For 8 films that contain tin, the minimum direct gap and surface energy relative to the bulk and H2 were calculated with r2SCAN using VASP 6.6.1. The results are tabulated below.

\begin{tabular}{lrrrr}
\hline
crystal & crystal structure & film & minimum direct gap (eV) & surface energy against bulk and H2 (J/m²) \\
\hline
Si4GeSn(010) & Imm2 & 12.0 Å, H-capped & 0.7 & 0.2 \\
Si3Ge2Sn(11-20) & P3m1 & 6.0 Å, H-capped & 1.7 & 0.2 \\
SiGeSn2(11-20) & P3m1 & 4.2 Å, H-capped & 2.9 & 0.2 \\
Si2GeSn(11-20) & P3m1 & 6.2 Å, H-capped & 2.7 & 0.2 \\
Si3Sn(100) & P2/m & 17.1 Å, H-capped & 0.6 & 0.2 \\
Si2Ge3Sn(100) & I-4m2 & 4.1 Å, H-capped & 1.7 & 0.3 \\
Ge3Sn(11-20) & R3m & 4.2 Å, H-capped & 2.2 & 0.3 \\
SiSn(001) & Pmma & 6.1 Å, H-capped & 1.2 & 0.9 \\
\hline
\end{tabular}

In this set, the surface energy relative to the bulk and H2 did not follow the minimum direct gap in any clear way. SiGeSn2(11-20) had the largest minimum direct gap, at 2.9 eV, and Si3Sn(100) the smallest, at 0.6 eV.